Band gaps, crystals of two elements

Calculated band gaps of 9 crystals of two elements. Method revPBE, program ABINIT. Structures were relaxed beforehand with PBEsol. Mean atomic mass comes from the formula alone.

| crystal | mean atomic mass (u) | band gap (eV) |
|---|---|---|
| W3Mo2 (Fmmm) | 149 | 0.00 |
| FeRu (P4/mmm) | 78 | 0.00 |
| Al3W (I4/mmm) | 66 | 0.00 |
| SiGe (I-4m2) | 50 | 0.00 |
| SnO2 (rutile) | 50 | 0.98 |
| ZrO2 (P4_2/nmc) | 41 | 4.08 |
| ZrO2 (fluorite) | 41 | 3.46 |
| SiC (P-6m2) | 20 | 0.56 |
| Si3N4 (Fd-3m) | 20 | 3.48 |

For the 3 crystals that contain oxygen, the mean band gap is 2.84 eV, compared with 0.67 eV for the rest. Where mean atomic mass is higher, band gap is mostly smaller. An exception is ZrO2 (P4_2/nmc): its mean atomic mass is higher than that of SiC (41 u against 20 u), yet its band gap is larger (4.08 eV against 0.56 eV).